Entries: 8 crystals of three elements. For each, formation energy, band gap, mean nearest-neighbour distance and density as calculated with SCAN (VASP).

| crystal | structure | formation energy (eV/atom) | band gap (eV) | mean nearest-neighbour distance (Å) | density (g/cm³) |
|---|---|---|---|---|---|
| VAgO3 | R-3 | -1.85 | 1.53 | 1.871 | 5.826 |
| TiGeO4 | P2_1/c | -2.59 | 1.90 | 1.902 | 5.142 |
| TaMoC2 | P-6 | 0.01 | 0.00 | 2.103 | 10.907 |
| AlPSe4 | I-4 | -0.46 | 1.73 | 2.249 | 3.904 |
| Al3Sb2As | I-4m2 | -0.31 | 1.21 | 2.581 | 4.081 |
| Ga3AlAs4 | Pm-3m | -0.04 | 0.00 | 2.652 | 5.962 |
| ZrTaSi | P4/nmm | -0.74 | 0.00 | 2.734 | 9.253 |
| InCuAg2 | P3m1 | 0.12 | 0.00 | 2.747 | 9.558 |

Where the density is higher, the band gap is mostly smaller. Counterexample: density of VAgO3 is higher than that of Al3Sb2As (5.826 g/cm³, 4.081 g/cm³), yet the band gap of VAgO3 is larger (1.53 eV, 1.21 eV).